## Calculated lattice parameter c, band gap, mean nearest-neighbour distance and formation energy of crystals of space group R3 that contain oxygen

We calculated the lattice parameter c, band gap, mean nearest-neighbour distance and formation energy of 10 crystals of space group R3 that contain oxygen with AM05, using SIESTA, and collect the results here.

| crystal | c (Å) | band gap (eV) | mean nearest-neighbour distance (Å) | formation energy (eV/atom) |
|---|---|---|---|---|
| FeRuBi2O6 | 13.197 | 0.0 | 2.080 | -1.0528 |
| Ti2RuBiO6 | 13.225 | 0.0 | 2.018 | -1.9609 |
| AlGa3O6 | 13.340 | 3.1 | 1.916 | -2.1469 |
| AlGa2InO6 | 13.654 | 2.4 | 1.947 | -2.0410 |
| NaLiTa2O6 | 13.728 | 3.3 | 1.989 | -2.6942 |
| Fe2RuBiO6 | 13.984 | 0.0 | 1.981 | -1.0663 |
| Sc3GaO6 | 13.985 | 4.3 | 2.014 | -3.1371 |
| Li2ZrMoO6 | 14.207 | 3.1 | 1.950 | -2.4669 |
| Y3ScO6 | 14.692 | 4.6 | 2.160 | -3.5883 |
| La3ScO6 | 14.949 | 4.0 | 2.212 | -3.4133 |

On the whole, a higher formation energy goes with a smaller lattice parameter c, but not in every case. Compare Fe2RuBiO6 and AlGa3O6. The formation energy is higher for Fe2RuBiO6 (-1.0663 eV/atom against -2.1469 eV/atom), but the lattice parameter c of Fe2RuBiO6 is larger (13.984 Å against 13.340 Å), contrary to the trend.